## Fermi velocity and product of resistivity and mean free path of crystals with the fcc structure

Below are Fermi velocity and product of resistivity and mean free path for 11 crystals with the fcc structure. The values come from PBE calculations run in FLEUR MaX-R8.1. Structures come from an earlier relaxation with PBEsol.

| crystal | mean Fermi velocity (×10⁵ m/s) | resistivity × mean free path (×10⁻¹⁶ Ω m²) |
|---|---|---|
| Ba | 3.1 | 20.5 |
| Ti | 3.6 | 5.3 |
| Pt | 4.3 | 3.5 |
| Zr | 5.1 | 5.7 |
| Rh | 6.2 | 3.2 |
| Tc | 6.9 | 3.4 |
| Ru | 7.0 | 3.5 |
| Re | 7.3 | 4.5 |
| Cu | 10.9 | 6.5 |
| Au | 13.5 | 8.4 |
| Pb | 14.1 | 8.0 |

20.5 ×10⁻¹⁶ Ω m² for Ba is the largest product of resistivity and mean free path listed. The smallest is 3.2 ×10⁻¹⁶ Ω m², for Rh. Sorting by product of resistivity and mean free path does not bring out any clear order in Fermi velocity.